The table lists the maximum atomic spin moment and Fermi velocity of 10 crystals with the Heusler structure, calculated with LDA in VASP 6.6.1.

```
crystal	max. spin moment of an atom (μB)	mean Fermi velocity (×10⁵ m/s)
AlFe2Mo	0.4	1.863
MnCrGa2	2.1	3.122
CrCo2Ge	2.0	1.648
Mn2AuPd	3.6	4.927
MnGa2Co	1.2	1.664
MnAlNi2	3.0	3.716
MnNi2Sn	3.2	4.035
MnCo2Ge	2.9	4.227
MnFe2Si	2.3	1.316
CoAg2Sn	1.0	3.111
```

Of all entries, Mn2AuPd reaches the highest Fermi velocity (4.927 ×10⁵ m/s), while MnFe2Si shows the lowest (1.316 ×10⁵ m/s). Crystals with a higher Fermi velocity mostly have a larger maximum atomic spin moment as well. CoAg2Sn departs from this tendency: its Fermi velocity is higher than that of MnFe2Si (3.111 ×10⁵ m/s against 1.316 ×10⁵ m/s), yet its maximum atomic spin moment is smaller (1.0 μB against 2.3 μB).